### Calculated mean nearest-neighbour distance and density of states near the Fermi level of single layers

The table lists the mean nearest-neighbour distance and density of states near the Fermi level of 14 single layers, calculated with PBEsol in the unnamed code.

| crystal | mean nearest-neighbour distance (Å) | DOS within 0.2 eV of the Fermi level (states/eV per atom) |
|---|---|---|
| Nb4S3O5 | 2.140 | 0.48 |
| AlPd5I2 | 2.679 | 0.36 |
| LaTe3 | 2.962 | 0.49 |
| WMoTe4 | 2.724 | 0.19 |
| PtMoS4 | 2.392 | 0.73 |
| CdFePBr | 2.449 | 0.46 |
| Hf2Te3S3 | 2.537 | 0.23 |
| FeCoPBr | 2.183 | 0.64 |
| TaO2 | 2.067 | 0.88 |
| CoPd5Br2 | 2.643 | 1.20 |
| NbWS4 | 2.410 | 0.45 |
| CoPd5I2 | 2.678 | 1.19 |
| CoPd5Cl2 | 2.568 | 1.18 |
| CrCoS2Br2 | 2.320 | 0.22 |

The data give no consistent trend linking density of states near the Fermi level to mean nearest-neighbour distance. Crystals that contain palladium (4 in total) show a mean density of states near the Fermi level of 0.98 states/eV per atom, compared with 0.48 states/eV per atom for the others. The highest density of states near the Fermi level is found for CoPd5Br2, the lowest density of states near the Fermi level for WMoTe4.